We have now calculated the effective hole mass, elastic constant C44 and longitudinal speed of sound for 6 crystals of two elements, using PBE+D3 in SIESTA, and the results are collected in the table.

```
crystal             hole mass (mₑ)  C44 (GPa)  longitudinal speed of sound (km/s)
GaP (zinc blende)            0.205       63.2                                 6.0
GaN (wurtzite)               0.442       95.1                                 7.4
InP (zinc blende)            0.119       41.0                                 4.7
MgTe (zinc blende)           0.422       15.7                                 3.7
ZnTe (zinc blende)           0.193       23.9                                 3.5
AlN (wurtzite)               0.617      110.9                                10.5
```

- As a rough rule here, the higher the longitudinal speed of sound, the higher the elastic constant C44.
- MgTe and ZnTe go against this. The longitudinal speed of sound of MgTe is higher (3.7 km/s versus 3.5 km/s), but its elastic constant C44, 15.7 GPa, is lower than the 23.9 GPa of ZnTe.
- The elastic constant C44 ranges from 15.7 GPa for MgTe up to 110.9 GPa for AlN.